This entry collects the elastic constant C11 and longitudinal speed of sound of 15 crystals of space group P-6m2. The values are results of PBEsol calculations performed with VASP 6.6.1.

| crystal | C11 (GPa) | longitudinal speed of sound (km/s) |
|---|---|---|
| SiC | 475.17 | 11.6 |
| Zr2Mo3N5 | 548.92 | 8.0 |
| WN2 | 615.81 | 7.5 |
| CuRu3 | 518.17 | 6.3 |
| YGaIn2O6 | 228.49 | 6.0 |
| Ni2AsP | 240.66 | 5.8 |
| HfTaAlC | 338.11 | 5.5 |
| ScCu2IN2 | 196.19 | 5.1 |
| CdAgHCO3 | 111.01 | 4.2 |
| BaAlSn | 95.77 | 4.0 |
| MgPbSeS | 86.49 | 4.0 |
| Sr2Au2AsP | 161.22 | 3.9 |
| BaLiSb | 68.60 | 3.6 |
| BaAuAs | 127.55 | 3.5 |
| BaNaAs | 60.43 | 3.3 |

The values of longitudinal speed of sound lie between 3.3 km/s, found for BaNaAs, and 11.6 km/s, found for SiC. Crystals with a higher elastic constant C11 tend, on the whole, to have a higher longitudinal speed of sound as well.

An exception is found in BaAuAs and MgPbSeS. The elastic constant C11 of BaAuAs is higher (127.55 GPa against 86.49 GPa), but its longitudinal speed of sound, at 3.5 km/s, is lower than that of MgPbSeS, at 4.0 km/s. The 4 crystals that contain barium have a mean longitudinal speed of sound of 3.6 km/s, while the remaining crystals have a mean of 6.2 km/s.

Some of these crystals exist only on paper, and calculations of this type do not indicate whether all of them can be produced.